# Point defects in crystals that contain indium: calculated distance to the site's neighbours and change in volume per atom

For 9 point defects in crystals that contain indium, the table reports distance to the site's neighbours and change in volume per atom. All entries come from PBE+D3(BJ) calculations run in VASP.

<table>
<tr><th>crystal</th><th>crystal structure</th><th>defect</th><th>mean distance to neighbours (Å)</th><th>change in volume (%)</th></tr>
<tr><td>Ga4In4Se7S</td><td>P3m1</td><td>25% Zn</td><td>2.412</td><td>-2.7</td></tr>
<tr><td>InBrO</td><td>Pmmn</td><td>Cd-doped, cell of 24 atoms</td><td>2.324</td><td>0.3</td></tr>
<tr><td>NaInO2</td><td>R-3m</td><td>25% Pb</td><td>2.544</td><td>8.7</td></tr>
<tr><td>In6Te3Se2S</td><td>P3m1</td><td>16.7% Cd</td><td>2.791</td><td>-1.8</td></tr>
<tr><td>In2SeS</td><td>P3m1</td><td>Al-doped, cell of 32 atoms</td><td>2.506</td><td>-1.1</td></tr>
<tr><td>In2Te3</td><td>R-3m</td><td>8.33% Bi</td><td>3.133</td><td>-0.1</td></tr>
<tr><td>InSe</td><td>P-6m2</td><td>25% As</td><td>2.630</td><td>-1.6</td></tr>
<tr><td>In2TeSe</td><td>R3m</td><td>Sb-doped, cell of 28 atoms</td><td>2.824</td><td>0.6</td></tr>
<tr><td>TaInSe2S2</td><td>Pm</td><td>Cd-doped, cell of 24 atoms</td><td>2.691</td><td>-1.1</td></tr>
</table>

NaInO2 with 25% Pb has the largest change in volume per atom in the table, at 8.7 %, and Ga4In4Se7S with 25% Zn the smallest, at -2.7 %. Comparing change in volume per atom with distance to the site's neighbours across the entries reveals no clear pattern. Crystals that contain selenium, 6 in all, reach a mean change in volume per atom of -1.3 %. The remaining ones come to 3.0 %.